For 19 films with (110) faces, the band gap and electron affinity were computed with LDA using the unnamed code, and the results are collected in the following table.

| crystal | crystal structure | film | band gap (eV) | electron affinity (eV) |
|---|---|---|---|---|
| CaF2(110) | fluorite | 20.7 Å | 5.96 | 1.1 |
| K3Sb(110) | Fm-3m | 14.5 Å | 0.38 | 2.6 |
| Li2SiO3(110) | Cmc2_1 | 9.2 Å | 4.41 | 2.7 |
| AlN(110) | zinc blende | 9.2 Å | 2.69 | 3.2 |
| SiGe(110) | zinc blende | 15.7 Å, H-capped | 0.74 | 3.8 |
| Sn(110) | diamond | 9.5 Å, H-capped | 0.53 | 4.1 |
| AlAgTe2(110) | I-42d | 8.8 Å | 1.34 | 4.2 |
| InSb(110) | – | 14 Å, Sb at the surface | 0.50 | 4.2 |
| GaSb(110) | – | 9 Å, Sb at the surface | 0.46 | 4.2 |
| PbTe(110) | rock salt | 18.1 Å | 0.56 | 4.3 |
| SiO2(110) | rutile | 8.9 Å | 3.65 | 4.3 |
| Ga2SbAs(110) | – | 9 Å, As at the surface | 0.56 | 4.3 |
| In3Sb2As(110) | – | 14 Å, As at the surface | 0.39 | 4.4 |
| BN(110) | zinc blende | 7.6 Å | 2.35 | 4.5 |
| SiS2(110) | I-42d | 13.3 Å | 2.24 | 4.6 |
| In4Se3(110) | Pnnm | 9.3 Å | 0.16 | 4.7 |
| Ga2SbP(110) | – | 9 Å, P at the surface | 0.34 | 4.7 |
| TiO2(110) | C2/m | 10.6 Å | 2.81 | 4.8 |
| MgV2O6(110) | C2/m | 6.4 Å | 2.64 | 5.1 |

The electron affinities range from 1.1 eV for CaF2(110) to 5.1 eV for MgV2O6(110). Within this set, the electron affinity cannot be inferred from the band gap in any clear way. AlN(110) and MgV2O6(110) have nearly the same band gap (2.69 eV and 2.64 eV) but clearly different electron affinities (3.2 eV and 5.1 eV).